## Computed density and volume per atom for crystals that contain gold

I computed the density and volume per atom of 14 crystals that contain gold at the PBEsol level with VASP 6.6.1, and the table below summarizes the values. The mean atomic mass follows from the formula alone and is not a result of the calculations.

| crystal | mean atomic mass (u) | density (g/cm³) | volume per atom (Å³) |
|---|---|---|---|
| Li2AuI3 (P-3m1) | 98.59 | 6.26 | 26.15 |
| La4Ag3AuSb8 (P-42m) | 128.14 | 8.36 | 25.46 |
| La4AgAu3Sb8 (P-42m) | 139.28 | 9.13 | 25.34 |
| AuW (zinc blende) | 190.41 | 13.31 | 23.75 |
| MgAu2Se2 (I4/mmm) | 115.24 | 9.12 | 20.98 |
| LaAl3Au (I4mm) | 83.37 | 6.78 | 20.43 |
| AuGe (CsCl type) | 134.80 | 12.51 | 17.89 |
| AgAu (WC type) | 152.42 | 15.04 | 16.83 |
| Ag3Au (Cu3Au type) | 130.15 | 12.86 | 16.81 |
| K2AuH3 (P-3m1) | 46.37 | 4.75 | 16.21 |
| AlAu (CsCl type) | 111.98 | 11.62 | 16.00 |
| MnAu (CsCl type) | 125.95 | 13.37 | 15.64 |
| ZnAu (CsCl type) | 131.18 | 14.21 | 15.33 |
| Cu3Au (Cu3Au type) | 96.90 | 12.56 | 12.81 |

There is a general tendency for the density to be higher when the mean atomic mass is higher. The tendency does not hold for La4Ag3AuSb8 and Cu3Au. The mean atomic mass of La4Ag3AuSb8 is higher (128.14 u, against 96.90 u for Cu3Au). Its density is lower (8.36 g/cm³, against 12.56 g/cm³).

I attribute the lower density of La4Ag3AuSb8 to the space its atoms occupy. Its volume per atom is 25.46 Å³, while that of Cu3Au is 12.81 Å³, and this difference more than offsets the higher mean atomic mass of La4Ag3AuSb8. For La4Ag3AuSb8 and Ag3Au I obtain nearly equal mean atomic masses (128.14 u and 130.15 u) but distinctly different densities, namely 8.36 g/cm³ and 12.86 g/cm³.